Computed band gap, formation energy, lattice parameter b and lattice parameter a for crystals of space group Aem2 that contain sulfur

The table holds 10 crystals of space group Aem2 that contain sulfur with their band gap, formation energy, lattice parameter b and lattice parameter a, all calculated with PBEsol using GPAW 26.7.0.

| crystal | band gap (eV) | formation energy (eV/atom) | b (Å) | a (Å) |
|---|---|---|---|---|
| Ag2GePbS4 | 0.0 | -0.20 | 7.5729 | 7.14 |
| GaAuTeS | 0.0 | -0.22 | 8.2533 | 8.26 |
| CuAg2AsS4 | 0.0 | -0.07 | 8.3793 | 7.74 |
| GaCuTeS | 0.0 | -0.35 | 7.9671 | 8.00 |
| GaAgTeS | 0.0 | -0.31 | 8.3126 | 8.40 |
| LiGaTeS | 0.9 | -0.74 | 8.3448 | 8.46 |
| Ga2HgS4 | 1.0 | -0.56 | 7.6435 | 7.79 |
| In2CdS4 | 1.1 | -0.59 | 7.9437 | 7.97 |
| ZnIn2S4 | 1.4 | -0.64 | 7.6958 | 7.68 |
| ZnGa2S4 | 1.9 | -0.74 | 7.4475 | 7.46 |

As a rough rule, a larger lattice parameter b comes with a larger lattice parameter a in these crystals. One exception is CuAg2AsS4: its lattice parameter b is larger than that of GaAuTeS (8.3793 Å against 8.2533 Å), yet its lattice parameter a is smaller (7.74 Å against 8.26 Å). CuAg2AsS4 has the largest lattice parameter b in the table (8.3793 Å), and ZnGa2S4 has the smallest lattice parameter b (7.4475 Å). Keep in mind that PBEsol band gaps generally come out below the measured ones. Whether every crystal here can be made is not something these calculations show. Some are only on paper.